### Density of states near the Fermi level, change in volume per atom and distance to the site's neighbours for a set of nickel-doped crystals

Using the unnamed code with HISS, I obtained density of states near the Fermi level, change in volume per atom and distance to the site's neighbours for 10 nickel-doped crystals. These are listed in the table.

| crystal | crystal structure | defect | DOS within 0.4 eV of the Fermi level (states/eV per atom) | change in volume (%) | mean distance to neighbours (Å) |
|---|---|---|---|---|---|
| Ti | hcp | Ni-doped, cell of 36 atoms | 0.610 | -1.2 | 2.838 |
| NbAl3 | I4/mmm | Ni-doped, cell of 36 atoms | 0.261 | -0.4 | 2.772 |
| AlPd | P2_13 | Ni-doped, cell of 32 atoms | 0.224 | -1.0 | 2.732 |
| In7Pd3 | Im-3m | Ni-doped, cell of 40 atoms | 0.178 | -0.9 | 2.716 |
| Al5Mo | R-3c | Ni-doped, cell of 48 atoms | 0.134 | -0.6 | 2.714 |
| Ti10Si3Ge3 | P-62m | Ni-doped, cell of 32 atoms | 0.417 | -0.3 | 2.694 |
| Cu3Sn | P6_3/mmc | Ni-doped, cell of 24 atoms | 0.217 | -0.9 | 2.693 |
| PdTe2 | CdI2 type | Ni-doped, cell of 27 atoms | 0.337 | -0.8 | 2.577 |
| TiAlCu2 | Heusler | Ni-doped, cell of 32 atoms | 0.285 | -0.6 | 2.552 |
| Co3Si | P6_3/mmc | Ni-doped, cell of 24 atoms | 0.359 | 0.7 | 2.420 |

I see no clear relation between the change in volume per atom and the density of states near the Fermi level in this table. I find the highest density of states near the Fermi level for Ni-doped Ti (0.610 states/eV per atom) and the lowest for Ni-doped Al5Mo (0.134 states/eV per atom).